I calculated the density and volume per atom of 11 crystals that contain strontium with PET-MAD-S 1.6 in UPET and list the results in the table below. I list the mean atomic mass for reference. It follows from the chemical formula rather than from the calculations.

| crystal | structure | mean atomic mass (u) | density (g/cm³) | volume per atom (Å³) |
|---|---|---|---|---|
| BaSrCdAs2 | P3m1 | 97.44 | 5.3 | 30.6 |
| SrSe2 | I4/mmm | 81.85 | 4.5 | 30.5 |
| SrSnPb2 | P4/mmm | 155.18 | 8.4 | 30.7 |
| SrPd5 | P6/mmm | 103.29 | 9.2 | 18.5 |
| Sr3TiMoO8 | R3m | 41.13 | 4.5 | 15.0 |
| Ba2SrSeO6 | Fm-3m | 53.72 | 6.1 | 14.7 |
| SrMoO3 | I4/mcm | 46.31 | 6.1 | 12.5 |
| SrAlS2F | P4/mmm | 39.54 | 3.7 | 17.7 |
| Sr2MgB2O6 | C2/m | 28.83 | 4.2 | 11.3 |
| Sr2ZrHfO6 | Amm2 | 54.09 | 6.4 | 14.1 |
| SrSn2 | P4_332 | 108.35 | 5.2 | 34.6 |

- The volume per atom ranges from 11.3 Å³ for Sr2MgB2O6 to 34.6 Å³ for SrSn2.
- Crystals with a larger volume per atom tend to have a higher mean atomic mass as well.
- An exception is found for SrAlS2F and Sr2ZrHfO6: the volume per atom of SrAlS2F is larger (17.7 Å³ against 14.1 Å³), yet its mean atomic mass is lower (39.54 u against 54.09 u).
- I find a mean volume per atom of 13.5 Å³ for the 5 crystals that contain oxygen, and of 27.1 Å³ for all others.
- A nearly identical volume per atom (30.6 Å³ for BaSrCdAs2, 30.7 Å³ for SrSnPb2) does not imply a similar mean atomic mass: the values are 97.44 u and 155.18 u.

Whether all of these crystals can actually be made is not addressed by the calculations, and some of them exist only on paper.